The table below lists the change in volume per atom and substitution energy of 8 point defects in crystals that contain germanium. I calculate all values with MACE-MPA-0 in MACE.

```json
[
  {"crystal": "CuIrGeS4", "crystal structure": "Imma", "defect": "Al-doped, cell of 28 atoms", "change in volume (%)": -0.55, "substitution energy (eV)": -1.792},
  {"crystal": "CoMoGe", "crystal structure": "P-62m", "defect": "As-doped, cell of 27 atoms", "change in volume (%)": -0.31, "substitution energy (eV)": -0.187},
  {"crystal": "ZnCu2GeTe4", "crystal structure": "I-42m", "defect": "Mn-doped, cell of 32 atoms", "change in volume (%)": 1.56, "substitution energy (eV)": 0.242},
  {"crystal": "BaMgAgGe2", "crystal structure": "I-4m2", "defect": "In-doped, cell of 45 atoms", "change in volume (%)": 1.16, "substitution energy (eV)": 0.436},
  {"crystal": "Si11Ge", "crystal structure": "P3m1", "defect": "Al-doped, cell of 48 atoms", "change in volume (%)": 0.34, "substitution energy (eV)": 0.505},
  {"crystal": "W3Si5Ge", "crystal structure": "Imm2", "defect": "Ga-doped, cell of 27 atoms", "change in volume (%)": 0.62, "substitution energy (eV)": 0.855},
  {"crystal": "LaPd2Ge2", "crystal structure": "I4/mmm", "defect": "Zr-doped, cell of 25 atoms", "change in volume (%)": -2.97, "substitution energy (eV)": 1.667},
  {"crystal": "Hf3Ge3N8", "crystal structure": "Imm2", "defect": "C-doped, cell of 28 atoms", "change in volume (%)": 0.94, "substitution energy (eV)": 2.672}
]
```

The change in volume per atom is largest for Mn-doped ZnCu2GeTe4, at 1.56 %, and smallest for Zr-doped LaPd2Ge2, at -2.97 %. Here the change in volume per atom and the substitution energy seem unrelated, at least in any way the table makes clear.

I treat the defects as neutral and take their energies for atoms exchanged with the pure elements.